## Crystals that contain tantalum: densities of states near the Fermi level

Calculations with PBE in Quantum ESPRESSO provide the densities of states near the Fermi level of the 14 crystals that contain tantalum shown in the table below. The structures used here are those obtained from a previous relaxation with PBEsol. The mean atomic mass given in the table is not a result of the calculations but follows directly from the formula.

| crystal | structure | mean atomic mass (u) | DOS within 0.2 eV of the Fermi level (states/eV per atom) |
|---|---|---|---|
| Li2TaNbSe6 | R-3 | 76.2 | 0.119 |
| TaNb2P3 | Amm2 | 76.6 | 0.196 |
| TiTaAlC | P-3m1 | 67.0 | 0.271 |
| HfTaNb2C4 | P4/mmm | 74.2 | 0.309 |
| TiTaCN | R3m | 63.7 | 0.329 |
| Ba2TaRuO6 | Fm-3m | 65.3 | 0.350 |
| TaWC2 | P4/mmm | 97.2 | 0.394 |
| TaWMo2 | Cmm2 | 139.2 | 0.433 |
| TaW2 | Fmmm | 182.9 | 0.444 |
| TaNbW2Mo2 | Amm2 | 138.9 | 0.481 |
| Ta2W3 | C2/m | 182.7 | 0.511 |
| ZrTaCl6 | Fm-3m | 60.6 | 0.531 |
| TiTaSi2 | Pmm2 | 71.2 | 0.550 |
| TiTaCo6 | P-6m2 | 72.8 | 1.048 |

No clear relation between the density of states near the Fermi level and the mean atomic mass is evident in this table. The density of states near the Fermi level is highest for TiTaCo6, at 1.048 states/eV per atom, and lowest for Li2TaNbSe6, at 0.119 states/eV per atom.